### Calculated density and volume per atom for crystals of space group R-3m that contain oxygen

This brief covers 12 crystals of space group R-3m that contain oxygen. For each, it gives density and volume per atom. The values come from SevenNet-l3i5 calculations run in SevenNet 0.13.0.

| crystal | density (g/cm³) | volume per atom (Å³) |
|---|---|---|
| Cu2H3ClO3 | 3.6 | 10.827 |
| NaCrO2 | 4.1 | 10.749 |
| Cu2H3BrO3 | 4.2 | 11.438 |
| Sc3Zn2AlO8 | 4.3 | 11.599 |
| Cu2H3IO3 | 4.6 | 12.331 |
| Mg2ScGa3O8 | 4.6 | 11.153 |
| LaAgO2 | 5.8 | 19.812 |
| AlInO2 | 6.0 | 11.972 |
| ZnSnO2 | 6.9 | 12.957 |
| Nb2CO | 7.7 | 11.583 |
| LaTaTe2O2 | 8.1 | 20.792 |
| CuAuO2 | 8.4 | 14.499 |

- The volume per atom spans from 10.749 Å³ for NaCrO2 to 20.792 Å³ for LaTaTe2O2.
- The trend is positive. A larger volume per atom usually comes with a higher density.
- Compare Cu2H3IO3 with Nb2CO. The volume per atom of Cu2H3IO3 is larger, at 12.331 Å³ against 11.583 Å³. The density of Cu2H3IO3 is lower, at 4.6 g/cm³ against 7.7 g/cm³. This breaks the trend.
- Density equals mean atomic mass over volume per atom. Mass in u over volume in Å³, times 1.6605, gives g/cm³.
- One element steps down its group in the series Cu2H3ClO3 10.827 Å³, Cu2H3BrO3 11.438 Å³, Cu2H3IO3 12.331 Å³. Each step raises the volume per atom.